## Crystals of space group R3m that contain nitrogen: mean nearest-neighbour distance and density

We calculated the mean nearest-neighbour distance and density for 7 crystals of space group R3m that contain nitrogen with LDA in the unnamed code, and the results are listed below. One column is different from the rest: the mean atomic mass follows from the formula and is not a calculated result.

```
crystal     mean nearest-neighbour distance (Å)  density (g/cm³)  mean atomic mass (u)
Al2PN                                     2.012             2.81                  24.7
Al3InP2N2                                 2.054             3.78                  35.7
Ga5AsP2N2                                 2.113             5.19                  51.3
AlIn3P2N2                                 2.134             5.27                  57.7
ZrHf2Ti2N5                                2.170             9.78                  61.4
Zr3CN                                     2.246             6.90                  59.9
ZrTaSiN                                   2.294             9.25                  78.6
```

As a general tendency, the mean nearest-neighbour distance is larger where the mean atomic mass is higher. The trend is not followed by ZrHf2Ti2N5 and Zr3CN. The mean atomic mass of ZrHf2Ti2N5 is higher (61.4 u, against 59.9 u for Zr3CN), while the mean nearest-neighbour distance of ZrHf2Ti2N5, at 2.170 Å, is smaller than the 2.246 Å of Zr3CN. The mean nearest-neighbour distance runs from 2.012 Å for Al2PN up to 2.294 Å for ZrTaSiN.